**The outward shift of the neighbours and gap between filled and empty levels of point defects in crystals that contain boron from calculation**

Collected below are the outward shift of the neighbours and gap between filled and empty levels of 16 point defects in crystals that contain boron, obtained from r2SCAN calculations carried out with VASP.

| crystal | crystal structure | defect | mean outward shift of neighbours (Å) | gap between filled and empty levels (eV) |
|---|---|---|---|---|
| B2O3 | P3_121 | O vacancy (site 2 of 2), cell of 44 atoms | −0.3 | 5.89 |
| AlBN2 | R3m | Al-on-B antisite, cell of 28 atoms | 0.2 | 3.73 |
| B12AsP | R3m | As-on-P antisite, cell of 56 atoms | 0.1 | 2.77 |
| BaAlBO3F2 | P-62c | Al vacancy, cell of 47 atoms | 0.2 | 0.89 |
| InBO3 | R-3c | B vacancy, cell of 39 atoms | −0.1 | 0.75 |
| B6PN5 | R3 | B-on-P antisite, cell of 48 atoms | −0.1 | 0.73 |
| Al2BP3 | P3m1 | B vacancy, cell of 23 atoms | 0.3 | 0.48 |
| GaPbBO4 | Pnma | B vacancy, cell of 27 atoms | 0.3 | 0.44 |
| Ga2B3N5 | Cm | Ga vacancy (site 2 of 2), cell of 29 atoms | 0.0 | 0.32 |
| BN | zinc blende | B vacancy, cell of 53 atoms | 0.1 | 0.29 |
| B2PN | R3m | B-on-P antisite, cell of 52 atoms | −0.2 | 0.00 |
| AlBAs2 | I2_12_12_1 | B-on-As antisite (site 1 of 3), cell of 32 atoms | −0.2 | 0.00 |
| RbMgBO3 | P6_3/mmc | Mg vacancy, cell of 35 atoms | 0.5 | 0.00 |
| CuBS2 | I-42d | Cu vacancy, cell of 31 atoms | −0.1 | 0.00 |
| Ga2BAs3 | P3m1 | B vacancy, cell of 23 atoms | −0.1 | 0.00 |
| B12BiSb2As3P6 | Pm | B vacancy (site 7 of 9), cell of 23 atoms | 0.0 | 0.00 |

No clear relation between gap between filled and empty levels and outward shift of the neighbours emerges from this table.